Calculations with SevenNet-0, carried out in SevenNet, give the elastic constant C44 and longitudinal speed of sound of the 15 crystals that contain antimony listed below.

| crystal | structure | C44 (GPa) | longitudinal speed of sound (km/s) |
|---|---|---|---|
| TiCoSb | half-Heusler | 29 | 4.6 |
| Ag3SbO4 | P-43n | 9 | 3.6 |
| Ta3Sb | Pm-3n | 77 | 4.7 |
| Na6BiSb | P-6m2 | 6 | 2.8 |
| HgSbSe2 | R-3m | 8 | 2.9 |
| Al7Sb2As2P3 | R3m | 19 | 5.5 |
| In3SbO6 | R3 | 44 | 5.1 |
| ThSbTe | P4/nmm | 23 | 3.2 |
| Al2Ga3InSb6 | P3m1 | 14 | 3.6 |
| ScSb | rock salt | 6 | 3.6 |
| Ca2MgSbN | P4/mmm | 43 | 5.5 |
| Ga7Sb2P5 | R3m | 20 | 4.5 |
| In2SbP | P4/mmm | 19 | 3.9 |
| Os2Sb2O7 | Fd-3m | 76 | 5.8 |
| W3Sb7 | Im-3m | 36 | 3.9 |

A tendency can be seen for the longitudinal speed of sound to be higher in crystals whose elastic constant C44 is higher. For W3Sb7 and Al7Sb2As2P3 the tendency does not hold. With 36 GPa, the elastic constant C44 of W3Sb7 is higher than the 19 GPa of Al7Sb2As2P3, yet its longitudinal speed of sound, 3.9 km/s, is lower than 5.5 km/s. The longitudinal speed of sound spans from 2.8 km/s for Na6BiSb up to 5.8 km/s for Os2Sb2O7.